**Calculated effective electron mass and effective hole mass of crystals of three elements**

Using r2SCAN in GPAW, effective electron mass and effective hole mass were calculated for 8 crystals of three elements, and the table gives the results. The crystal structures were relaxed beforehand with another method, PBEsol. Only the formula is needed for the mean atomic mass, so this column is not a calculated result.

| crystal | mean atomic mass (u) | electron mass (mₑ) | hole mass (mₑ) |
|---|---|---|---|
| CaTa2O6 (P4_2/mnm) | 55.33 | 2.122 | 2.5 |
| Cs2HgS2 (Pbam) | 106.11 | 0.637 | 3.0 |
| CdCO3 (R-3c) | 34.48 | 0.576 | 1.6 |
| CdCS3 (R-3c) | 44.12 | 0.527 | 0.9 |
| TiSiC2 (P-4m2) | 24.99 | 0.469 | 0.7 |
| ZrSnO4 (Cmmm) | 45.66 | 0.396 | 1.7 |
| Li4I3Br (Pm-3m) | 61.05 | 0.343 | 0.8 |
| CuAg3I4 (P-43m) | 111.84 | 0.189 | 0.5 |

A tendency is clear: where the effective electron mass is larger, the effective hole mass is mostly larger too. Against the trend, the effective hole mass of CdCS3 (0.9 mₑ) is smaller than that of ZrSnO4 (1.7 mₑ), even though the effective electron mass of CdCS3 is larger, 0.527 mₑ against 0.396 mₑ. At the top of the range, Cs2HgS2 reaches an effective hole mass of 3.0 mₑ. At the bottom stands CuAg3I4 with 0.5 mₑ.